## Minimum optical phonon frequency, maximum zone-centre phonon frequency without LO shift and transverse speed of sound of crystals of two elements

For 8 crystals of two elements, we calculated the minimum optical phonon frequency, maximum zone-centre phonon frequency without LO shift and transverse speed of sound. The calculations used PET-OMat-S and were carried out in UPET 0.3.1.

```
crystal         min. optical phonon at Γ (cm⁻¹)  max. phonon at Γ, no LO shift (cm⁻¹)  transverse speed of sound (km/s)
Al3Cu (P4/mmm)                               90                                   289                             2.648
Ni5Pd2 (C2/m)                               113                                   247                             2.675
CuIr (R-3m)                                 117                                   241                             2.428
Ni3Pd (P4/mmm)                              121                                   270                             2.793
Si9Ge (I-4)                                 153                                   499                             4.758
Cr6C5 (C2/m)                                175                                   850                             4.836
NiCu (P4/mmm)                               198                                   281                             2.730
TaN (WC type)                               501                                   529                             3.838
```

The maximum zone-centre phonon frequency without LO shift is highest for Cr6C5 (850 cm⁻¹) and lowest for CuIr (241 cm⁻¹). Look down the table, and a pattern appears. A higher transverse speed of sound generally goes with a higher maximum zone-centre phonon frequency without LO shift. Compare Ni3Pd with Al3Cu. The transverse speed of sound is 2.793 km/s for Ni3Pd and 2.648 km/s for Al3Cu. The maximum zone-centre phonon frequency without LO shift is 270 cm⁻¹ for Ni3Pd and 289 cm⁻¹ for Al3Cu. So Ni3Pd has the higher transverse speed of sound but the lower maximum zone-centre phonon frequency without LO shift. By transverse speed of sound, Si9Ge and Cr6C5 are close to twins, at 4.758 km/s and 4.836 km/s. By maximum zone-centre phonon frequency without LO shift, they are clearly apart, at 499 cm⁻¹ and 850 cm⁻¹. Among the crystals, 3 contain nickel. Their mean maximum zone-centre phonon frequency without LO shift is 266 cm⁻¹, compared with 482 cm⁻¹ for the others.